Work function and density of states near the Fermi level calculated for films with (100) faces

For 6 films with (100) faces, the work function and density of states near the Fermi level are given in the following table. The values were obtained from calculations with PBE in GPAW. A different method, PBEsol, had been used to relax the crystal structures before these calculations were made.

| crystal | crystal structure | film | work function (eV) | DOS within 0.2 eV of the Fermi level (states/eV per atom) |
|---|---|---|---|---|
| CaLi2(100) | I4/mmm | 9.5 Å | 2.987 | 0.83 |
| W5Si5Ge3C2(100) | – | 8 Å, C at the surface | 4.704 | 0.47 |
| Nb2AsP(100) | Imm2 | 5.0 Å | 4.542 | 0.80 |
| CaGaN(100) | P4/nmm | 8.8 Å | 3.150 | 0.20 |
| SrAu2As2(100) | P4/nmm | 9.0 Å | 4.179 | 0.41 |
| CuAu2Pt3(100) | C2/m | 12.7 Å | 5.232 | 0.59 |

In this table, work function and density of states near the Fermi level are not related in any clear way. The density of states near the Fermi level ranges from 0.20 states/eV per atom for CaGaN(100) to 0.83 states/eV per atom for CaLi2(100).